## Crystals of space group I4/mmm: elastic constant C33, Young's modulus and density

The following table presents calculated values of the elastic constant C33, Young's modulus and density for 10 crystals of space group I4/mmm. The calculations were performed in VASP with PBEsol.

```
crystal,C33 (GPa),Young's modulus (GPa),density (g/cm³)
Au3Sn,153,25.7,15.95
K2CdH4,41,40.0,2.89
BaCu2Se2,104,65.9,6.81
YAu2,225,114.2,13.26
CaRh2P2,260,203.9,6.68
ZrRu2Si2,315,221.5,7.58
Sc2AlN3,408,397.7,4.24
HfNb2CN2,712,425.0,10.17
Ti2MoCN2,624,466.8,6.66
TiIr3,509,471.6,18.30
```

- The highest Young's modulus in the table belongs to TiIr3, at 471.6 GPa, while the lowest is that of Au3Sn, at 25.7 GPa.
- Crystals with a higher elastic constant C33 tend to have a higher Young's modulus as well, although the relation is not strict.
- Compared with TiIr3, HfNb2CN2 has the higher elastic constant C33 (712 GPa against 509 GPa) and nevertheless the lower Young's modulus (425.0 GPa against 471.6 GPa), contrary to the tendency.